## Crystals of three elements: effective electron mass, effective hole mass and mean nearest-neighbour distance

The table below lists effective electron mass, effective hole mass and mean nearest-neighbour distance for 8 crystals of three elements, all calculated at the PBE+D2 level with Quantum ESPRESSO 7.5.

```
crystal,electron mass (mₑ),hole mass (mₑ),mean nearest-neighbour distance (Å)
Sc2Ge2Se5 (P-3m1),0.24,0.78,2.699
Sc2Ge2S5 (P-3m1),0.37,0.57,2.582
MoTeS (R3m),0.62,0.90,2.529
Al3SbAs2 (P3m1),0.33,0.24,2.477
Al4As3P (P-43m),0.30,0.27,2.399
Al3As2P (P3m1),0.32,0.28,2.398
YAlN2 (P4/mmm),0.07,0.19,2.291
Li7AgO4 (P-43m),0.57,1.82,2.018
```

Among these crystals, Sc2Ge2Se5 has the largest mean nearest-neighbour distance (2.699 Å) and Li7AgO4 the smallest (2.018 Å). No clear connection between mean nearest-neighbour distance and effective hole mass appears in these results.